Crystals of two elements: calculated density and minimum optical phonon frequency

For 6 crystals of two elements, the density and minimum optical phonon frequency were calculated with AM05, using SIESTA. The results are given in the following table. The mean atomic mass required no calculation of the crystal and was obtained from the formula alone.

| crystal | mean atomic mass (u) | density (g/cm³) | min. optical phonon at Γ (cm⁻¹) |
|---|---|---|---|
| InF3 (R-3c) | 43.0 | 5.0 | 89.0 |
| NaSn3 (Cu3Au type) | 94.8 | 6.0 | 49.8 |
| TiMo (Cmmm) | 71.9 | 7.7 | 177.4 |
| NiAs (NiAs type) | 66.8 | 7.9 | 123.5 |
| Ni3Si (Cu3Au type) | 51.0 | 8.2 | 203.4 |
| AlRh2 (I4/mmm) | 77.6 | 9.6 | 128.0 |

- The highest minimum optical phonon frequency in the table was found for Ni3Si (203.4 cm⁻¹), the lowest for NaSn3 (49.8 cm⁻¹).
- The minimum optical phonon frequency and the density tended to rise together: where the minimum optical phonon frequency was higher, the density was usually higher as well.
- An exception to this tendency was InF3: its minimum optical phonon frequency was higher than that of NaSn3 (89.0 cm⁻¹ against 49.8 cm⁻¹), yet its density was lower (5.0 g/cm³ against 6.0 g/cm³).